What follows are the calculated volume per atom and density of 7 crystals that contain aluminium. The method was PBE, and the program was VASP. The mean atomic mass needs no simulation. Each formula determines it.

```
crystal    structure  volume per atom (Å³)  mean atomic mass (u)  density (g/cm³)
Al3W       ReO3 type                 30.51                  66.2              3.6
Al3In2As5      I-4m2                 25.73                  68.5              4.4
Al3S4I            I4                 23.93                  42.0              2.9
Li2YAl3       P6/mmm                 21.58                  30.6              2.4
SrAlO         P6_3mc                 17.88                  43.5              4.0
Zr2AlN3       P6/mmm                 13.60                  41.9              5.1
AlGa3O6           P1                 11.83                  33.2              4.7
```

The volume per atom spans a range from 11.83 Å³ for AlGa3O6 to 30.51 Å³ for Al3W. The volume per atom and the mean atomic mass mostly move together. A larger volume per atom usually comes with a higher mean atomic mass. Li2YAl3 and Zr2AlN3 go against this tendency. Li2YAl3 has the larger volume per atom, 21.58 Å³ against 13.60 Å³. Yet its mean atomic mass is lower, 30.6 u against 41.9 u.